### Computed mean nearest-neighbour distance, formation energy, maximum atomic spin moment and density of crystals that contain gadolinium

Calculated mean nearest-neighbour distance, formation energy, maximum atomic spin moment and density are given here for 10 crystals that contain gadolinium. The method is PBEsol, and the program is VASP.

```
crystal     structure  mean nearest-neighbour distance (Å)  formation energy (eV/atom)  max. spin moment of an atom (μB)  density (g/cm³)
GdB12           Fm-3m                                 1.80                       -0.26                              6.72            4.566
GdPt2     cubic Laves                                 2.85                       -1.11                              6.76           16.482
GdScO3           P3m1                                 2.16                       -3.52                              6.77            6.679
Gd2O3            Ia-3                                 2.28                       -3.59                              6.78            7.802
LaGdO3           P3m1                                 2.34                       -3.53                              6.78            7.662
GdYH2O4            Pm                                 1.62                       -2.73                              6.78            5.862
GdNbO4           C2/c                                 1.96                       -3.26                              6.78            6.996
GdNbO4       I4_1/amd                                 1.92                       -3.15                              6.79            5.875
Gd2AuSn4        P-4m2                                 2.95                       -0.60                              6.79            9.177
Gd3InN          Pm-3m                                 2.61                       -1.06                              6.86            8.937
```

Of the crystals in the table, GdPt2 has the highest density, at 16.482 g/cm³. The lowest density belongs to GdB12, at 4.566 g/cm³. In most pairs of crystals, the one with the larger mean nearest-neighbour distance also has the higher density. One exception is GdB12. Its mean nearest-neighbour distance of 1.80 Å exceeds the 1.62 Å of GdYH2O4. Its density, 4.566 g/cm³, is nevertheless lower than the 5.862 g/cm³ of GdYH2O4.